**Calculated maximum zone-centre phonon frequency without LO shift and Fermi velocity for crystals of space group P4/mmm**

For 8 crystals of space group P4/mmm, maximum zone-centre phonon frequency without LO shift and Fermi velocity were calculated with vdW-DF-C09, using SIESTA. The table gives the results. Mean atomic masses come from the formulas, not from the calculations.

```
crystal  mean atomic mass (u)  max. phonon at Γ, no LO shift (cm⁻¹)  mean Fermi velocity (×10⁵ m/s)
InCuAu2                143.08                                 177.5                           12.11
HgSnS2                  95.86                                 211.3                            7.93
InAu2Pd                153.79                                 171.5                            7.11
ZrHfB2                  72.83                                 555.4                            6.59
InNiAu2                141.86                                 187.0                            5.31
PtRu                   148.07                                 211.8                            4.77
V2CN                    31.98                                 619.7                            4.63
PdPt                   150.75                                 214.1                            3.29
```

619.7 cm⁻¹ for V2CN is the highest maximum zone-centre phonon frequency without LO shift listed. The lowest is 171.5 cm⁻¹, for InAu2Pd. The table shows a tendency: a higher Fermi velocity goes mostly with a lower maximum zone-centre phonon frequency without LO shift. ZrHfB2 and PtRu go against this. ZrHfB2 has the higher Fermi velocity (6.59 ×10⁵ m/s against 4.77 ×10⁵ m/s), yet its maximum zone-centre phonon frequency without LO shift is higher: 555.4 cm⁻¹ against 211.8 cm⁻¹.